# Crystals that contain manganese: density and mean nearest-neighbour distance from calculation

Using PET-OMat-S as implemented in UPET 0.3.1, we computed the density and mean nearest-neighbour distance of 19 crystals that contain manganese, and the table shows them side by side. The mean atomic mass is not a calculated result. It follows directly from the chemical formula.

| crystal | structure | mean atomic mass (u) | density (g/cm³) | mean nearest-neighbour distance (Å) |
|---|---|---|---|---|
| MnN | I-4m2 | 34.47 | 5.745 | 1.864 |
| MnCrB4 | Pmmm | 25.03 | 5.495 | 1.904 |
| Mn2InB2 | Cmmm | 49.26 | 7.737 | 2.090 |
| MnCo3Si4 | R3 | 43.01 | 6.465 | 2.293 |
| Mn2P | I4/mcm | 46.95 | 7.072 | 2.314 |
| Mn3Fe13 | P4/mmm | 55.67 | 8.217 | 2.442 |
| MnFe6Pt | P4/mmm | 73.14 | 10.081 | 2.478 |
| MnS | R-3m | 43.50 | 4.697 | 2.487 |
| Mn3Fe2Ni5 | P4/mmm | 57.00 | 7.903 | 2.493 |
| Mn3CoNi4 | Cmmm | 57.31 | 8.068 | 2.506 |
| NaMnP | P4/nmm | 36.30 | 3.604 | 2.510 |
| MnPd2 | Pnma | 89.26 | 9.796 | 2.654 |
| La2MnAlSe6 | Fm-3m | 83.36 | 5.797 | 2.663 |
| MnCrTe2 | R3m | 90.53 | 4.935 | 2.700 |
| MnFe2Pt5 | I4/mmm | 142.75 | 16.191 | 2.737 |
| MnHgTe2 | P-4m2 | 127.68 | 6.226 | 2.774 |
| Zr6MnTe2 | P-62m | 95.28 | 7.407 | 2.828 |
| Zr3Mn | P4/mmm | 82.15 | 6.970 | 2.860 |
| MnTe | rock salt | 91.27 | 6.339 | 2.881 |

A larger mean nearest-neighbour distance generally goes with a higher mean atomic mass here, although individual crystals may not follow it. NaMnP and Mn3Fe13 do not fit the pattern. The mean nearest-neighbour distance of NaMnP, 2.510 Å, is larger than that of Mn3Fe13, 2.442 Å, but its mean atomic mass is lower: 36.30 u versus 55.67 u. Of all the crystals listed, MnTe has the largest mean nearest-neighbour distance (2.881 Å) and MnN the smallest mean nearest-neighbour distance (1.864 Å). Compare MnCrTe2 and MnFe2Pt5: nearly equal in mean nearest-neighbour distance (2.700 Å and 2.737 Å), they differ clearly in mean atomic mass (90.53 u and 142.75 u).